## Crystals of space group R3m that contain palladium: elastic constant C13 and lattice parameter a

Calculated values of elastic constant C13 and lattice parameter a for 9 crystals of space group R3m that contain palladium follow. Method: EAM, program: LAMMPS.

| crystal | C13 (GPa) | a (Å) |
|---|---|---|
| Fe2CoPd | 90 | 2.617 |
| FeNi2Pd | 90 | 2.597 |
| FeCo2Pd2 | 115 | 2.647 |
| Ni4PdPt2 | 119 | 2.647 |
| Ni2Pd2Pt3 | 159 | 2.717 |
| CoNi4Pd8Pt3 | 149 | 2.701 |
| CoNi2Pd | 103 | 2.592 |
| Co3Ni2Pd2 | 104 | 2.609 |
| Co3Ni4Pd8Pt | 129 | 2.679 |

A larger lattice parameter a tends to go with a higher elastic constant C13 in this set. The trend breaks for Fe2CoPd and CoNi2Pd. Although the lattice parameter a of Fe2CoPd is larger, at 2.617 Å against 2.592 Å, its elastic constant C13 of 90 GPa is lower than the 103 GPa of CoNi2Pd. Mean lattice parameter a: 2.686 Å for the 4 entries that contain platinum, 2.612 Å for the rest.